### Density of states near the Fermi level and surface energy for films that contain gallium

This page collects calculated density of states near the Fermi level and surface energy for 10 films that contain gallium. The calculations used PBEsol as implemented in VASP.

```
crystal           crystal structure    film  DOS within 0.2 eV of the Fermi level (states/eV per atom)  surface energy (J/m²)
Ti2Ga(10-10)               P6_3/mmc   3.9 Å                                                       2.09                  2.313
MgSc2Ga2(100)                P4/mbm   7.2 Å                                                       1.02                  1.580
Ti3Be2Ga(10-10)               P-3m1  14.6 Å                                                       0.99                  2.177
GaInSe2(110)                 P4/mmm   8.5 Å                                                       0.42                  0.326
Al2GaAs3(001)                  Immm  11.2 Å                                                       0.39                  0.845
Ga2CuSiN4(11-20)              P-6m2   4.8 Å                                                       0.37                  1.899
GaAu(001)                      Pnma   9.5 Å                                                       0.36                  1.079
GaInSb2(010)                     Cm  11.3 Å                                                       0.35                  0.386
Ga2InAu2(0001)             P6_3/mmc   6.4 Å                                                       0.33                  0.755
Ga3Sb2N(100)                  I-4m2   7.8 Å                                                       0.17                  0.230
```

Crystals with a higher density of states near the Fermi level mostly have a higher surface energy as well. GaInSe2(110) goes against this tendency. Its density of states near the Fermi level is higher than that of GaAu(001) (0.42 states/eV per atom against 0.36 states/eV per atom), yet its surface energy is lower (0.326 J/m² against 1.079 J/m²). Ti2Ga(10-10) has the highest density of states near the Fermi level, at 2.09 states/eV per atom. Ga3Sb2N(100) has the lowest, at 0.17 states/eV per atom.